### Crystals of three elements: density of states near the Fermi level and volume per atom

Listed below are 13 crystals of three elements with their density of states near the Fermi level and volume per atom, each worked out in VASP 6.6.1 with PBEsol.

```
crystal            DOS within 0.2 eV of the Fermi level (states/eV per atom)  volume per atom (Å³)
DyFePt4 (P-6m2)                                                        1.692                17.211
Hf2VCo (P4/mmm)                                                        1.121                15.933
NiRuMo (C2/m)                                                          1.057                13.087
La2InSi (Amm2)                                                         1.008                28.161
CuAuPt2 (Heusler)                                                      0.907                14.781
Mn3ZnN (Pm-3m)                                                         0.787                10.421
LuRuB (P-62m)                                                          0.737                13.683
LiSnO3 (P4mm)                                                          0.689                13.307
Al3Co2Ag (P2/m)                                                        0.542                13.044
Ta2WMo2 (Fmmm)                                                         0.538                16.265
In3Ni2Pd (Cmmm)                                                        0.493                17.859
In2AgSn2 (I4/mmm)                                                      0.411                23.949
Hf3Ti2N5 (I4/mmm)                                                      0.376                10.646
```

The density of states near the Fermi level ranges from 0.376 states/eV per atom for Hf3Ti2N5 up to 1.692 states/eV per atom for DyFePt4. We looked for a connection between the volume per atom and the density of states near the Fermi level in these data, but there is no clear one.